The table below collects the band gaps for 12 crystals of space group Pm that contain oxygen, computed with r2SCAN in GPAW 26.7.0. The mean atomic mass column isn't a calculated result, since it simply follows from the formula.

```
crystal,band gap (eV),mean atomic mass (u)
CsRb3As4O8,4.3,51.06
LaLu2YO6,4.1,67.38
Ti3GeO8,3.4,28.69
HfSi2GeO8,2.6,36.27
TiWO5,1.7,44.53
NbV3O10,1.6,28.98
ZrWO5,1.1,50.72
Nb2SbAsO10,0.2,38.75
Hf2TiSnC2O2,0.0,72.45
HfTi2WO8,0.0,48.84
ZrHfTa2O8,0.0,63.30
TiNb2WO8,0.0,45.46
```

Here the band gap doesn't say much about the mean atomic mass, and the two don't line up in any clear way.